### Table of electron affinity, minimum direct gap and ionisation energy for films with (10-10) faces

Values of electron affinity, minimum direct gap and ionisation energy for 8 films with (10-10) faces follow. They were calculated with HSE06@PBE in GPAW. The crystal structures had been relaxed with PBEsol before these calculations.

| crystal | crystal structure | film | electron affinity (eV) | minimum direct gap (eV) | ionisation energy (eV) |
|---|---|---|---|---|---|
| CsRbCl2(10-10) | P-3m1 | 12.0 Å | 1.5 | 5.9 | 7.28 |
| BaCl2(10-10) | P-62m | 20.8 Å | 1.9 | 5.9 | 7.81 |
| LuF3(10-10) | P-3m1 | 10.1 Å | 1.9 | 9.2 | 11.08 |
| Cs5RbCl6(10-10) | P-3m1 | 12.6 Å | 1.9 | 4.5 | 6.38 |
| SiC(10-10) | wurtzite | 8.0 Å, H-capped | 1.6 | 4.2 | 5.59 |
| SiGe(10-10) | wurtzite | 13.5 Å, H-capped | 3.3 | 1.3 | 4.67 |
| Zn2CdSe3(10-10) | P6_3mc | 3.5 Å | 3.3 | 2.9 | 6.16 |
| Li2HCl(10-10) | R-3m | 4.8 Å | 1.9 | 4.8 | 6.44 |

The minimum direct gap is largest for LuF3(10-10) (9.2 eV) and smallest for SiGe(10-10) (1.3 eV). Crystals with a larger minimum direct gap mostly have a higher ionisation energy. The trend does not hold for SiC(10-10) and Zn2CdSe3(10-10). SiC(10-10) has the larger minimum direct gap, 4.2 eV against 2.9 eV, but its ionisation energy is lower, 5.59 eV against 6.16 eV.